Computed surface energy and mean nearest-neighbour distance across films with (100) faces

This page gives calculated surface energy and mean nearest-neighbour distance for 8 films with (100) faces. The calculations were done in MACE at the MACE-MPA-0 level.

```
crystal         crystal structure    film  surface energy (J/m²)  mean nearest-neighbour distance (Å)
Ni5Pd(100)                   C2/m   3.8 Å                    2.2                                 2.42
TiMoC(100)                  I-4m2   4.2 Å                    2.1                                 2.05
CoRh(100)                    C2/m  12.5 Å                    2.0                                 2.54
NbWSi4(100)                  C2/m  12.1 Å                    2.0                                 2.60
ZrHfSi4(100)                 Pmma   7.3 Å                    1.8                                 2.51
VO2(100)                     C2/m  17.2 Å                    0.7                                 1.83
LaBiTeO2(100)                I4mm   8.1 Å                    0.7                                 2.42
Pb5Te2Se3(100)               C2/m  19.4 Å                    0.3                                 3.02
```

There is no clear pattern linking the mean nearest-neighbour distance to the surface energy in this table. In terms of surface energy, Pb5Te2Se3(100) sits at the low end with 0.3 J/m² and Ni5Pd(100) at the high end with 2.2 J/m².